Table of calculated band gap, ionisation energy and electron affinity for sheets that contain selenium

We calculated the band gap, ionisation energy and electron affinity of 6 sheets that contain selenium using r2SCAN as implemented in VASP, and the results are collected in the following table. Prior to these calculations, all structures were relaxed with PBEsol.

| crystal | band gap (eV) | ionisation energy (eV) | electron affinity (eV) |
|---|---|---|---|
| Bi4Sb2Se9 | 0.934 | 5.779 | 4.8 |
| Al4Te2SeS | 2.091 | 5.826 | 3.7 |
| GeSn3TeSe4S3 | 0.575 | 6.055 | 5.5 |
| ScInSb4Se8Br2 | 1.410 | 5.630 | 4.2 |
| TaNbSe2S2I4 | 1.619 | 5.284 | 3.7 |
| NbSeSI2 | 1.608 | 5.386 | 3.8 |

A smaller band gap is mostly found in crystals whose electron affinity is larger. Among the crystals in the table, Al4Te2SeS has the largest band gap (2.091 eV), whereas GeSn3TeSe4S3 has the smallest (0.575 eV).